**Band gaps of crystals that contain strontium**

For this report, 12 crystals that contain strontium were studied. Their band gaps, as calculated with LDA in FLEUR MaX-R8.1, are shown in the table. For the relaxation of the crystal structures, PBEsol was used, a different method from the one behind these values. The column with the mean atomic mass follows from the formula alone and is not a calculated result.

| crystal | structure | band gap (eV) | mean atomic mass (u) |
|---|---|---|---|
| Sr2RuSnO6 | P4/mcc | 0.000 | 49.1 |
| SrLaScO4 | I4mm | 3.257 | 47.9 |
| SrTiN2 | P4/nmm | 0.672 | 40.9 |
| SrCdF4 | R-3m | 3.948 | 46.0 |
| SrCaZr2O6 | P4/mmm | 3.247 | 40.6 |
| SrIn2 | P6/mmm | 0.000 | 105.8 |
| BaSrTa2O6 | P4/mmm | 0.000 | 68.3 |
| SrCaPI | Pmm2 | 0.573 | 71.4 |
| Sr2PH | P3m1 | 1.451 | 51.8 |
| Sr3CdSiGe4 | Cm | 0.000 | 77.1 |
| SrLaSn8 | Amm2 | 0.000 | 117.6 |
| SrZrO3 | Imma | 3.553 | 45.4 |

SrTiN2 and SrCaZr2O6 are almost equal in mean atomic mass, at 40.9 u and 40.6 u, yet they differ clearly in band gap, which is 0.672 eV for SrTiN2 and 3.247 eV for SrCaZr2O6. In most cases, a crystal with a higher mean atomic mass has a smaller band gap. An exception is SrLaScO4: its mean atomic mass is higher than that of SrTiN2 (47.9 u against 40.9 u), yet its band gap is larger (3.257 eV against 0.672 eV). SrCdF4 and SrCaZr2O6 also go against the tendency. Although SrCdF4 has a higher mean atomic mass than SrCaZr2O6, at 46.0 u versus 40.6 u, the band gap of SrCdF4 is larger, with 3.948 eV against 3.247 eV for SrCaZr2O6. It is common for LDA to give band gaps that are smaller than those found in measurements.